# Values of volume per atom and bulk modulus for crystals of space group Pm-3n

The table lists the volume per atom and bulk modulus of 6 crystals of space group Pm-3n, calculated with r2SCAN in the unnamed plane-wave code.

| crystal | volume per atom (Å³) | bulk modulus (GPa) |
|---|---|---|
| OsRe3 | 14.74 | 388 |
| Ta3Si | 16.56 | 208 |
| V3Si | 12.79 | 206 |
| Ta3Ge | 17.04 | 201 |
| Nb3Si | 16.56 | 189 |
| Nb3Bi | 19.19 | 168 |

The volume per atom ranges from 12.79 Å³ for V3Si to 19.19 Å³ for Nb3Bi. The table shows a broad inverse relation between volume per atom and bulk modulus: a larger volume per atom usually accompanies a lower bulk modulus. A deviation: OsRe3 has volume per atom 14.74 Å³ and bulk modulus 388 GPa, while V3Si has volume per atom 12.79 Å³ and bulk modulus 206 GPa. Although the volume per atom of OsRe3 is larger, its bulk modulus is higher.